Survey of mean nearest-neighbour distance and elastic constant C11 across crystals with the zinc-blende structure

This section reports calculated mean nearest-neighbour distance and elastic constant C11 for 13 crystals with the zinc-blende structure. All values come from PBEsol calculations carried out in the unnamed plane-wave code.

| crystal | mean nearest-neighbour distance (Å) | C11 (GPa) |
|---|---|---|
| AgBr | 2.658 | 39.02 |
| PtGe | 2.403 | 114.12 |
| InAs | 2.636 | 77.94 |
| CuS | 2.219 | 110.12 |
| TiC | 2.029 | 195.27 |
| PbS | 2.833 | 40.52 |
| InSb | 2.823 | 61.22 |
| GaN | 1.948 | 270.37 |
| CuO | 1.927 | 168.78 |
| CuTe | 2.506 | 70.86 |
| TaC | 2.074 | 337.74 |
| ScN | 2.096 | 178.73 |
| AlN | 1.896 | 286.15 |

As a rule, though not without exceptions, the crystals with a larger mean nearest-neighbour distance are those with a lower elastic constant C11. One departure from the trend involves TaC and CuO. The mean nearest-neighbour distance is 2.074 Å for TaC and 1.927 Å for CuO, whereas the elastic constant C11 is 337.74 GPa and 168.78 GPa respectively, so the elastic constant C11 of TaC is higher despite its larger mean nearest-neighbour distance. At 2.833 Å, the mean nearest-neighbour distance of PbS exceeds that of every other entry, and at 1.896 Å, the mean nearest-neighbour distance of AlN is below all the rest.